# Calculated outward shift of the neighbours and defect formation energy for a set of point defects in crystals that contain niobium

We report the outward shift of the neighbours and defect formation energy of 7 point defects in crystals that contain niobium. All values were obtained from PBE+D3(BJ) calculations performed with GPAW.

| crystal | crystal structure | defect | mean outward shift of neighbours (Å) | defect formation energy (eV) |
|---|---|---|---|---|
| Nb2Se3S | P3m1 | Se vacancy (site 3 of 3), cell of 23 atoms | 0.157 | 2.4 |
| NbW3Se3S5 | Cm | S-on-Se antisite (next to 3 W), cell of 24 atoms | -0.025 | -0.5 |
| NbMoSe4 | P-6m2 | Nb-on-Mo antisite, cell of 24 atoms | 0.030 | -0.5 |
| NbWSe3S | P3m1 | Se vacancy (site 1 of 3), cell of 23 atoms | -0.071 | 3.4 |
| NbMoS4 | P-6m2 | Nb vacancy, cell of 23 atoms | 0.027 | 5.7 |
| Nb2SeS3 | P3m1 | S vacancy (site 1 of 3), cell of 23 atoms | 0.152 | 2.8 |
| NbMoSe2S2 | P3m1 | S vacancy (next to 3 Mo), cell of 23 atoms | -0.015 | 3.6 |

No consistent trend connects the outward shift of the neighbours with the defect formation energy in the present data. All defects are neutral, and their energies refer to the exchange of atoms with the pure elements.